Using VASP with MS2, I calculated the band gap and effective hole mass of 7 crystals of four elements, as listed below. I used structures that had been relaxed beforehand with PBEsol. The mean atomic mass was derived from the formula rather than from the runs.

```
crystal           band gap (eV)  mean atomic mass (u)  hole mass (mₑ)
LuYSi2O7 (C2)             5.159                 39.28             2.5
SiGe2SnO8 (Immm)          2.299                 35.00             1.4
K2YTe2F (Cmmm)            1.243                 73.55             0.6
Li2YTe2F (Cmmm)           0.726                 62.83             0.5
LiGaTeS (R3m)             1.712                 59.08             0.3
AlGaInP3 (Imm2)           1.837                 50.74             0.3
GePb4Te4Se (R3m)          0.485                149.08             0.2
```

Crystals with a higher mean atomic mass mostly had a smaller band gap. One exception was LuYSi2O7: its mean atomic mass was higher than that of SiGe2SnO8 (39.28 u against 35.00 u), yet its band gap was larger (5.159 eV against 2.299 eV).